**Comparing elastic constant C12, Young's modulus and elastic constant C13 in crystals that contain tellurium**

The table below collects the elastic constant C12, Young's modulus and elastic constant C13 for 18 crystals that contain tellurium, computed with PET-OMat-S in UPET.

```
crystal       structure  C12 (GPa)  Young's modulus (GPa)  C13 (GPa)
Pb4TeSeS2          P3m1      37.23                     19       18.6
Mn2TeS             P3m1      24.80                     27       22.8
NaZn2AlTe4        I-42m      27.09                     33       28.0
Hg3Te2S            P3m1      26.17                     35       24.6
Cd5TeSe4          I-4m2      23.80                     41       36.0
Hg5Te4S          I4/mmm      37.29                     41       26.7
Cd5TeSe2S2          R3m      36.13                     41       30.7
Zn5Hg2Te6S          R3m      27.91                     45       24.7
ZnCd4TeS4         I-4m2      27.78                     48       44.1
Mg2Zn4Te3S3        P3m1      40.89                     52       25.1
Pb3TeSeS           P3m1      24.92                     55       33.9
Sn2Pb2TeSe2S     P4/mmm      48.64                     56       14.8
Pb2TeS           P4/mmm      49.14                     59       15.1
Zn2TeSe           P-4m2      19.50                     60       37.5
GePbTeSe         P4/mmm      49.64                     60       10.2
MnCoTe2           P-3m1      19.65                     74       40.6
Zn5TeS4           I-4m2      25.79                     76       49.5
Mg3TeSe2          P-3m1      30.43                     89       32.4
```

- Of all the crystals here, Zn5TeS4 gives the highest elastic constant C13, 49.5 GPa, and GePbTeSe the lowest elastic constant C13, 10.2 GPa.
- There's a trend here: go to a higher elastic constant C13 and the elastic constant C12 tends to be lower.
- One exception is Mg3TeSe2 against Mn2TeS: Mg3TeSe2 has the higher elastic constant C13 (32.4 GPa against 22.8 GPa), yet its elastic constant C12 is higher, 30.43 GPa against 24.80 GPa.
- The 5 crystals that contain lead have a mean elastic constant C13 of 18.5 GPa, and the rest a mean of 32.5 GPa.